**Lattice parameter a and density of crystals of space group I4_1md**

Below are lattice parameter a and density of 8 crystals of space group I4_1md. They come from optB88-vdW calculations run in CP2K.

\begin{tabular}{lrr}
\hline
crystal & a (Å) & density (g/cm³) \\
\hline
NbP & 3.357 & 6.35 \\
NbAs & 3.492 & 7.73 \\
TiMoN & 4.251 & 7.19 \\
ZrMoC & 4.471 & 7.43 \\
TiMoC & 4.263 & 6.65 \\
WMoC & 4.313 & 12.98 \\
TaAs & 3.473 & 11.93 \\
TaP & 3.339 & 11.01 \\
\hline
\end{tabular}

Of all entries, ZrMoC has the largest lattice parameter a (4.471 Å). TaP has the smallest (3.339 Å). No clear pattern links the density to the lattice parameter a in this set.